Distance to the site's neighbours and change in volume per atom of selenium-doped crystals

For 12 selenium-doped crystals, the table gives distance to the site's neighbours and change in volume per atom as calculated with LDA in GPAW.

```
crystal,crystal structure,defect,mean distance to neighbours (Å),change in volume (%)
CsCl,CsCl type,"Se-doped, cell of 32 atoms",3.5017,1.041
CsKHI,P4mm,"Se-doped, cell of 32 atoms",3.2168,-2.187
In2AsP,P3m1,"Se-doped, cell of 36 atoms",2.6923,1.031
Ga3InAs2P2,R3m,"Se-doped, cell of 32 atoms",2.6018,1.843
Ga5SbAs4,R3m,"Se-doped, cell of 30 atoms",2.5621,0.968
Ga5InSb3As3,P3m1,"Se-doped, cell of 36 atoms",2.5465,-0.473
Al2AsP,P-4m2,"Se-doped, cell of 32 atoms",2.5160,-0.329
AlP,zinc blende,"Se-doped, cell of 32 atoms",2.5139,0.301
Li6VBr8,Fm-3m,"Se-doped, cell of 30 atoms",2.4806,0.858
CuS2,Pa-3,"Se-doped, cell of 24 atoms",2.1760,1.182
AlB3As2P2,R3m,"Se-doped, cell of 32 atoms",2.1578,0.284
YB4,P4/mbm,"Se-doped, cell of 40 atoms",2.0486,4.468
```

The change in volume per atom ranges from -2.187 % for Se-doped CsKHI to 4.468 % for Se-doped YB4. No clear link between change in volume per atom and distance to the site's neighbours appears in these data.